Below are Fermi velocity, volume per atom and density of states near the Fermi level for 6 crystals of space group I4/mmm. They come from calculations with LDA, carried out in SIESTA 5.4.2.

```
crystal  mean Fermi velocity (×10⁵ m/s)  volume per atom (Å³)  DOS within 0.2 eV of the Fermi level (states/eV per atom)
Hf2Au                              5.23                  19.1                                                        0.4
Pt3Mo                              4.36                  14.7                                                        0.8
NbSi2                              6.80                  14.3                                                        0.3
Cr2In                              2.96                  13.8                                                        0.9
Cu2Pd                              8.94                  12.0                                                        0.3
AlNi2                              3.91                  10.9                                                        0.6
```

Volume per atom and Fermi velocity do not appear to be connected in any clear way here. The largest volume per atom in the table belongs to Hf2Au (19.1 Å³), the smallest to AlNi2 (10.9 Å³).